# Calculated values of maximum zone-centre phonon frequency without LO shift, mean nearest-neighbour distance and minimum optical phonon frequency across crystals that contain aluminium

The table below lists the calculated maximum zone-centre phonon frequency without LO shift, mean nearest-neighbour distance and minimum optical phonon frequency of 11 crystals that contain aluminium. All values were obtained with PBE in VASP.

| crystal | max. phonon at Γ, no LO shift (cm⁻¹) | mean nearest-neighbour distance (Å) | min. optical phonon at Γ (cm⁻¹) |
|---|---|---|---|
| AlPbAsSe (P4/mmm) | 176 | 2.878 | -108 |
| Al6CuPt2 (I4/mmm) | 302 | 2.543 | 85 |
| AlCoCuPt (P4mm) | 306 | 2.513 | 137 |
| Li2AlIn (Heusler) | 335 | 2.832 | 136 |
| Al2GaIn2As5 (R3m) | 355 | 2.529 | 35 |
| Al2GaAs3 (P3m1) | 360 | 2.482 | 60 |
| Al3GaSb2P2 (P-4m2) | 389 | 2.512 | 50 |
| Ti2AlC (P6_3/mmc) | 641 | 2.305 | 96 |
| LaAlO3 (cubic perovskite) | 644 | 2.063 | 135 |
| ScAl2GaN4 (P4mm) | 731 | 2.022 | 142 |
| AlInB2N4 (P3m1) | 1126 | 1.694 | 85 |

The maximum zone-centre phonon frequency without LO shift and the mean nearest-neighbour distance largely run against each other, so a higher maximum zone-centre phonon frequency without LO shift mostly comes with a smaller mean nearest-neighbour distance. The trend does not hold for Li2AlIn and Al6CuPt2. Although the maximum zone-centre phonon frequency without LO shift of Li2AlIn, 335 cm⁻¹, is higher than that of Al6CuPt2, 302 cm⁻¹, its mean nearest-neighbour distance is larger, at 2.832 Å against 2.543 Å. The largest mean nearest-neighbour distance in the table belongs to AlPbAsSe (2.878 Å), and the smallest belongs to AlInB2N4 (1.694 Å). As is customary, imaginary phonon frequencies are reported here as negative values, and a structure that shows one is not stable in the form considered. Some of these crystals exist only on paper, and calculations of this kind cannot show whether all of them can be made.